**Table of effective electron mass and band gap for crystals that contain oxygen**

This exercise uses 8 crystals that contain oxygen. Their effective electron mass and band gap come from calculations with mBJ in VASP. Before these calculations, the structures had been relaxed with PBE. The mean atomic mass was worked out from the formula. It is not a result of the calculations.

| crystal | electron mass (mₑ) | mean atomic mass (u) | band gap (eV) |
|---|---|---|---|
| ZnSnO3 (Ibam) | 0.443 | 46.42 | 3.229 |
| KLi2AuO2 (I4mm) | 1.201 | 46.99 | 4.004 |
| LaLuNb2O8 (I-4) | 4.015 | 52.31 | 4.751 |
| MgSn2PbO6 (R3) | 0.856 | 56.49 | 2.935 |
| ZrO2 (P4_2/nmc) | 1.021 | 41.07 | 4.977 |
| LiZr2AsO6 (P4/mmm) | 0.651 | 36.03 | 1.181 |
| AlInO3 (R32) | 0.345 | 37.96 | 4.120 |
| In2SiGeO7 (Cm) | 0.394 | 40.21 | 4.390 |

The band gap ranges from 1.181 eV for LiZr2AsO6 to 4.977 eV for ZrO2. Is the band gap related to the effective electron mass here? The table shows no clear link.